# Table of mean nearest-neighbour distance and minimum direct gap for crystals that contain silicon

The following entries cover 9 crystals that contain silicon. Their mean nearest-neighbour distance and minimum direct gap are calculated values, obtained with PW91 in Quantum ESPRESSO 7.5.

\begin{tabular}{lrrr}
\hline
crystal & structure & mean nearest-neighbour distance (Å) & minimum direct gap (eV) \\
\hline
MgSiAs2 & I-42d & 2.45 & 1.27 \\
Si6GeSn & P-42m & 2.42 & 0.15 \\
SiO2 & fluorite & 1.98 & 2.12 \\
SiC & zinc blende & 1.90 & 4.56 \\
SnSiO4 & Cmmm & 1.85 & 1.80 \\
Mg2SiO4 & spinel & 1.80 & 4.84 \\
SiO2 & P4\_2/mnm & 1.77 & 5.13 \\
SiO2 & P3\_221 & 1.62 & 6.06 \\
SiO2 & C222\_1 & 1.62 & 5.65 \\
\hline
\end{tabular}

- At one end of the range stands SiO2 (P3_221), with a minimum direct gap of 6.06 eV. At the other stands Si6GeSn, with 0.15 eV.
- Crystals with a larger minimum direct gap tend to have a smaller mean nearest-neighbour distance, although the relation is not strict.
- One exception is MgSiAs2: its minimum direct gap of 1.27 eV is larger than the 0.15 eV of Si6GeSn, but its mean nearest-neighbour distance, 2.45 Å, is larger than that of Si6GeSn, 2.42 Å.
- Crystals that contain oxygen, 6 in number, show a mean minimum direct gap of 4.27 eV, compared with 1.99 eV for the rest.